# Crystals of space group R-3m, density of states near the Fermi level, maximum atomic spin moment and degree of spin polarisation near the Fermi level

The table below lists 17 crystals of space group R-3m with their density of states near the Fermi level, maximum atomic spin moment and degree of spin polarisation near the Fermi level. All values were calculated with PBEsol in SIESTA. The crystal structures had been relaxed with PBE before these calculations.

| crystal | DOS within 0.2 eV of the Fermi level (states/eV per atom) | max. spin moment of an atom (μB) | degree of spin polarisation (%) |
|---|---|---|---|
| NiPd | 1.693 | 0.83 | 79.47 |
| NiPt | 1.559 | 0.81 | 69.13 |
| ZnNi4 | 1.463 | 0.59 | 64.45 |
| FeNi4Ru3 | 1.453 | 2.57 | 16.08 |
| Mn2CdFe4Ge | 1.415 | 2.08 | 15.56 |
| Mn2CdFe4Sn | 1.207 | 2.67 | 42.40 |
| Co3Pd3Sn2 | 1.202 | 1.76 | 65.11 |
| Mn2CdFe4Pb | 1.159 | 2.79 | 45.34 |
| Co3Pd | 1.156 | 1.76 | 71.48 |
| CoPd | 1.153 | 1.90 | 75.53 |
| Co2Ag3 | 1.045 | 1.79 | 72.92 |
| TaNbMn2Ru4 | 0.746 | 3.42 | 71.84 |
| CoNiO2 | 0.683 | 2.37 | 98.35 |
| HfVGe2 | 0.680 | 0.84 | 42.45 |
| MnCoS2 | 0.627 | 4.01 | 6.96 |
| Al3Co | 0.508 | 0.57 | 21.32 |
| TiMn2B6 | 0.426 | 2.06 | 0.65 |

In this table, the density of states near the Fermi level and the maximum atomic spin moment show no clear relation.